## Crystals that contain molybdenum compared by band gaps

This table brings together 13 crystals that contain molybdenum and their band gaps. The numbers come from PBEsol calculations run in CP2K. All calculations start from crystal structures relaxed with r2SCAN+rVV10. The mean atomic mass is fixed by the formula, so it is not a calculated result like the rest.

```
crystal,structure,mean atomic mass (u),band gap (eV)
NbMoSeS3,Pm,61,0.00
WMo3O8,Pmm2,50,0.52
WMo3S8,Pmm2,61,0.87
WMo3Te8,Pmm2,124,0.75
Hg2MoO4,C2/c,80,1.50
WMoSeS3,Pm,76,0.86
W3MoS8,P-6m2,75,0.88
WMo3Se8,Pmm2,92,0.87
W3MoO8,P-6m2,65,0.33
MoSnSeS3,Pm,65,0.00
WMoO6,Pm,47,1.39
WMoSn2Se8,Imm2,96,0.00
PtMoSeS3,Pm,78,0.00
```

If we split the table, the 6 crystals that contain selenium come to a mean band gap of 0.29 eV, against 0.89 eV for all others. The mean atomic mass does not follow the band gap in any obvious way across this set of crystals.

Band gaps from PBEsol are typically smaller than measured band gaps.